For 15 films that contain phosphorus, the electron affinity and band gap were computed with VASP using HSE06. The values are collected in the table below. Geometries were taken from an earlier relaxation with r2SCAN.

| crystal | crystal structure | film | electron affinity (eV) | band gap (eV) |
|---|---|---|---|---|
| AlP(11-20) | NiAs type | 7.2 Å | 5.9 | 0.31 |
| Al4GaAsP4(11-20) | R3m | 5.8 Å | 4.9 | 1.10 |
| AlGeP(11-20) | P3m1 | 9.8 Å | 4.5 | 0.85 |
| Al3GaIn2As3P3(010) | Cm | 6.1 Å | 4.5 | 1.19 |
| In5AsP3N(010) | Imm2 | 8.2 Å | 4.3 | 0.98 |
| Al4InSb4P(100) | I-4 | 9.6 Å | 4.3 | 0.90 |
| Al5As3P2(100) | I-4m2 | 7.9 Å | 4.0 | 1.93 |
| In2AsP(11-20) | R3m | 10.6 Å | 3.9 | 1.53 |
| B5Sb2AsP2(11-20) | R3m | 3.4 Å | 3.9 | 2.02 |
| AlGa3InP5(11-20) | R3m | 7.8 Å | 3.8 | 2.01 |
| AlGa3PN3(010) | Cm | 5.0 Å | 3.6 | 2.38 |
| Al5SbAs3P(11-20) | R3m | 4.0 Å | 3.5 | 2.64 |
| Al5SbAs2P2(010) | Imm2 | 4.0 Å | 3.3 | 2.07 |
| CaCd2P2(11-20) | P-3m1 | 8.5 Å | 3.3 | 1.38 |
| SrCaPCl(110) | P4/mmm | 12.1 Å | 2.3 | 1.51 |

A larger electron affinity generally goes along with a smaller band gap in this table. The tendency is not without exceptions. Thus B5Sb2AsP2(11-20) has a larger electron affinity than CaCd2P2(11-20) (3.9 eV against 3.3 eV), yet its band gap is larger: 2.02 eV compared with 1.38 eV. At the upper end of the electron affinity values stands AlP(11-20) with 5.9 eV. The lower end is held by SrCaPCl(110), with 2.3 eV.